Calculations with SevenNet-l3i5+D3(BJ) in SevenNet gave the substitution energy and distance to the site's neighbours of 8 bromine-doped crystals, which are listed in the table.

```
crystal    crystal structure                                                                defect  substitution energy (eV)  mean distance to neighbours (Å)
SrTiO3      cubic perovskite                                            Br-doped, cell of 40 atoms                     5.333                            2.300
WSeS                   P-6m2                                            Br-doped, cell of 48 atoms                     0.304                            2.583
Hf2Se3S                 P3m1                                            Br-doped, cell of 24 atoms                     0.096                            2.780
GaSe                P6_3/mmc  Br-doped, +2.4% biaxial strain in the (0001) plane, cell of 32 atoms                    −0.074                            2.712
ZnSe2                   Pa-3                                            Br-doped, cell of 24 atoms                    −0.169                            2.724
GaTe                   P-6m2                                            Br-doped, cell of 32 atoms                    −0.280                            2.769
BaIF                  P4/nmm                                            Br-doped, cell of 24 atoms                    −0.473                            3.942
ZrHfSnSe6               P3m1                                            Br-doped, cell of 36 atoms                    −0.853                            2.897
```

- Br-doped BaIF came out with the largest distance to the site's neighbours (3.942 Å), while Br-doped SrTiO3 had the smallest (2.300 Å).
- In most pairs of crystals, the one with the higher substitution energy had the smaller distance to the site's neighbours.
- Not every pair followed it. Br-doped Hf2Se3S had a higher substitution energy than Br-doped ZnSe2 (0.096 eV against −0.169 eV), but a distance to the site's neighbours of 2.780 Å, which was larger than the 2.724 Å of Br-doped ZnSe2.

Only neutral defects were considered, and each energy assumes that atoms were exchanged with the pure elements.